# Crystals that contain selenium: shear modulus and formation energy

The table below lists the shear modulus and formation energy of 10 crystals that contain selenium, all calculated with PBEsol in VASP.

```
crystal          structure  shear modulus (GPa)  formation energy (eV/atom)
CsKSe         half-Heusler                  5.2                       -1.06
Na2BeSnSe4           I-42m                  6.7                       -0.68
ZrCdAu6Se6              R3                  8.3                       -0.24
Na3CaLuSe4           P-43m                 10.0                       -1.20
Mg2ZnHgTe3Se            Pm                 14.4                       -0.56
Ga4Te2Se3S              Cm                 17.1                       -0.49
ScPb3Se4             Pm-3m                 24.1                       -0.68
Ni3Pb2Se2             R-3m                 27.6                       -0.27
Zn3TeSe2             P-3m1                 34.4                       -0.32
Zr5Se4                I4/m                 39.5                       -1.22
```

If you sort by formation energy, ZrCdAu6Se6 comes out on top with -0.24 eV/atom and Zr5Se4 at the bottom with -1.22 eV/atom. There is no clear trend linking formation energy and shear modulus among the entries here. Although Na3CaLuSe4 and Zr5Se4 nearly match in formation energy (-1.20 eV/atom, -1.22 eV/atom), their shear modulus values of 10.0 GPa and 39.5 GPa are clearly apart.